The table below lists the minimum direct gap, ionisation energy and electron affinity of 14 films that contain arsenic, as calculated with PBE+D3(BJ) in CP2K 2026.2. All structures had first been relaxed with PBEsol, and the calculations were then done on them.

```
crystal	crystal structure	film	minimum direct gap (eV)	ionisation energy (eV)	electron affinity (eV)
Ga4InSbAs4(11-20)	R3m	8.3 Å	1.067	4.692	3.779
Al4SbAsP2(11-20)	R3m	8.0 Å	1.196	5.202	4.311
AlGa2As3(010)	Imm2	6.0 Å	0.767	5.165	4.933
BAs(110)	zinc blende	16.9 Å	1.562	5.009	4.690
In2SbAs(11-20)	P3m1	8.9 Å	0.998	4.904	3.906
GaAs(10-10)	wurtzite	13.9 Å	0.837	4.701	3.865
Sr3As4(010)	Fdd2	13.3 Å	0.731	3.361	2.697
Al2In3Sb4As(11-20)	R3m	4.4 Å	1.443	4.963	3.629
GaIn2As3(100)	I-4m2	8.4 Å	0.862	4.818	3.955
AlGaInAs3(11-20)	P3m1	8.2 Å	1.317	4.953	3.829
Mg2AsI(11-20)	R3m	11.0 Å	1.319	5.050	3.766
Mg2As2O7(110)	C2/m	15.3 Å	3.154	7.610	4.489
AlGa4AsP4(100)	Imm2	5.8 Å	0.721	5.415	5.101
Ga3AsP2(010)	Cm	11.7 Å	1.591	5.179	4.126
```

The highest ionisation energy in the table belongs to Mg2As2O7(110), at 7.610 eV, and the lowest to Sr3As4(010), at 3.361 eV. On the whole, the ionisation energy is higher where the electron affinity is larger, though the tendency is not without exceptions. The tendency has exceptions. One is GaIn2As3(100), which has a larger electron affinity than Mg2AsI(11-20) (3.955 eV against 3.766 eV) but an ionisation energy of 4.818 eV, lower than the 5.050 eV of Mg2AsI(11-20).